### Crystals that contain tellurium: elastic constant C44, elastic constant C11 and shear modulus

The table lists 9 crystals that contain tellurium with their elastic constant C44, elastic constant C11 and shear modulus. We calculate all values with SevenNet-0 in SevenNet.

| crystal | structure | C44 (GPa) | C11 (GPa) | shear modulus (GPa) |
|---|---|---|---|---|
| MoTeO6 | P4/mmm | 58 | 476.8 | 106.11 |
| RhTe | NiAs type | 29 | 137.8 | 23.39 |
| Pb2TeSe | P4/mmm | 13 | 69.1 | 21.21 |
| Na2Li2TeSe | R3m | 13 | 32.1 | 8.69 |
| In2TeS | R-3m | 11 | 57.3 | 5.23 |
| LiScTe2 | R3m | 7 | 28.1 | 6.27 |
| Mn3CdTe4 | P-3m1 | 4 | 62.7 | 7.78 |
| CrAgTeSe | R3m | 3 | 70.9 | 8.29 |
| CuSbTe2 | P-4m2 | 2 | 50.9 | 4.03 |

The shear modulus and the elastic constant C44 tend to rise together. A higher shear modulus usually goes with a higher elastic constant C44. An exception is CrAgTeSe against In2TeS. Its shear modulus is higher (8.29 GPa against 5.23 GPa), yet its elastic constant C44 is lower (3 GPa against 11 GPa). At the top of the elastic constant C44 scale stands MoTeO6, with 58 GPa. At the bottom stands CuSbTe2, with 2 GPa.